The band gaps given here for 11 crystals that contain iodine were obtained by calculation, with r2SCAN+D4 as the method and the unnamed code as the code. While the other values are calculated, the mean atomic mass is simply obtained from the chemical formula.

| crystal | structure | band gap (eV) | mean atomic mass (u) |
|---|---|---|---|
| TlI | CsCl type | 2.11 | 166 |
| PbI2 | R-3m | 2.69 | 154 |
| CsPbI3 | cubic perovskite | 1.66 | 144 |
| CsSnI3 | cubic perovskite | 0.39 | 126 |
| CdI2 | P3m1 | 2.74 | 122 |
| NiI2 | R-3m | 0.99 | 104 |
| BeI2 | Ibam | 4.33 | 88 |
| KI | CsCl type | 4.04 | 83 |
| LiI | rock salt | 5.01 | 67 |
| NaIO3 | Pnma | 4.18 | 40 |
| NH4I | P4/nmm | 4.23 | 24 |

The largest band gap in this set belongs to LiI (5.01 eV), and the smallest band gap belongs to CsSnI3 (0.39 eV). In general, a higher mean atomic mass goes along with a smaller band gap in these crystals, with some exceptions. One exception is TlI compared with CsSnI3. Although the mean atomic mass of TlI is higher, at 166 u against 126 u, its band gap of 2.11 eV is larger than the 0.39 eV of CsSnI3.